**Mean nearest-neighbour distance and minimum direct gap computed for crystals of space group I-4m2**

We calculated the mean nearest-neighbour distance and minimum direct gap of 10 crystals of space group I-4m2 with PBE, using VASP. The results are listed below. Unlike the other columns, the mean atomic mass is fixed by the formula alone.

```
crystal     mean atomic mass (u)  mean nearest-neighbour distance (Å)  minimum direct gap (eV)
KAlH4                       11.7                               1.8341                      4.1
LaTi2TaO8                   45.3                               1.8962                      2.6
KNaPdH4                     24.6                               1.9595                      2.3
LaTaO4                      64.0                               2.0518                      3.0
Sc2InN3                     41.1                               2.1253                      1.8
Be2HgTe2Se                  92.1                               2.4670                      0.7
Zn5Te2S3                    67.8                               2.4674                      1.0
Al3Sb2P                     59.2                               2.5635                      0.8
MgCd4TeS4                   73.0                               2.5780                      0.7
ZnCd2Te3                   112.2                               2.7801                      0.7
```

Averaged over the 4 crystals that contain tellurium, the minimum direct gap is 0.8 eV. For the rest it is 2.4 eV. There is a tendency for the mean nearest-neighbour distance to be smaller when the minimum direct gap is larger. The tendency does not hold for Al3Sb2P and Be2HgTe2Se. Although Al3Sb2P has a larger minimum direct gap (0.8 eV against 0.7 eV), its mean nearest-neighbour distance of 2.5635 Å is larger than the 2.4670 Å of Be2HgTe2Se.